## Computed minimum direct gaps across crystals that contain bromine

Using FLEUR with LDA, we obtained the minimum direct gaps of 9 crystals that contain bromine, listed below. We used structures previously relaxed at the PBEsol level. The mean atomic mass is set by the formula, not by the calculations.

```
crystal               minimum direct gap (eV)  mean atomic mass (u)
Hg2IBr (I4mm)                             2.1                 152.0
Tl2BrCl (R-3m)                            1.8                 131.0
PbBr2 (Pnma)                              3.1                 122.3
Cs2AgBiBr6 (Fm-3m)                        2.2                 106.2
BaBr2 (Pnma)                              4.0                  99.0
Cs3RbIBrCl2 (P4/mmm)                      3.8                  95.2
RbBr (rock salt)                          4.0                  82.7
LiBr (wurtzite)                           4.6                  43.4
LiBr (rock salt)                          4.9                  43.4
```

Crystals with a larger minimum direct gap tend to have a lower mean atomic mass. Hg2IBr and Tl2BrCl go against this trend: Hg2IBr has the larger minimum direct gap of the two (2.1 eV against 1.8 eV), yet its mean atomic mass is higher (152.0 u against 131.0 u). LiBr (rock salt) shows the largest minimum direct gap in the table, at 4.9 eV, while Tl2BrCl shows the smallest, at 1.8 eV.